Longitudinal speed of sound, mean nearest-neighbour distance and density for a set of crystals that contain indium

This table gives the longitudinal speed of sound, mean nearest-neighbour distance and density of 13 crystals that contain indium, as obtained from MACE-MPA-0 calculations carried out in MACE.

| crystal | structure | longitudinal speed of sound (km/s) | mean nearest-neighbour distance (Å) | density (g/cm³) |
|---|---|---|---|---|
| Hf3InN4 | Pm-3m | 5.7 | 2.2861 | 12.27 |
| In2Ag3Sn | P4/mmm | 2.7 | 3.0785 | 8.57 |
| GaIn2AsN2 | Imm2 | 4.7 | 2.1284 | 6.19 |
| AlIn2N3 | Cmc2_1 | 6.1 | 2.0413 | 5.90 |
| AlInCu2O4 | R-3m | 5.8 | 1.9177 | 5.63 |
| Ga2In3Sb4As | R3m | 3.6 | 2.7177 | 5.36 |
| GaIn5As6 | Cm | 3.9 | 2.6065 | 5.27 |
| InCuSeS | Pmm2 | 4.1 | 2.4129 | 5.09 |
| In3As2P | C222 | 4.2 | 2.6232 | 5.08 |
| Al3InSe6 | Cm | 4.2 | 2.4605 | 4.59 |
| ScAl4Ga2InO12 | P1 | 7.5 | 1.8584 | 4.52 |
| In2CdS4 | I-4 | 3.6 | 2.5126 | 4.14 |
| AlGa3In4P8 | P3m1 | 5.4 | 2.4430 | 4.13 |

Looking down the table, one sees that the longitudinal speed of sound mostly runs opposite to the mean nearest-neighbour distance: crystals with a larger mean nearest-neighbour distance usually have a lower longitudinal speed of sound. The trend does not hold for In3As2P and In2CdS4. Although In3As2P has the larger mean nearest-neighbour distance of the two (2.6232 Å against 2.5126 Å), its longitudinal speed of sound is higher than that of In2CdS4 (4.2 km/s against 3.6 km/s). At the two ends of the range in longitudinal speed of sound are ScAl4Ga2InO12, with 7.5 km/s, and In2Ag3Sn, with 2.7 km/s.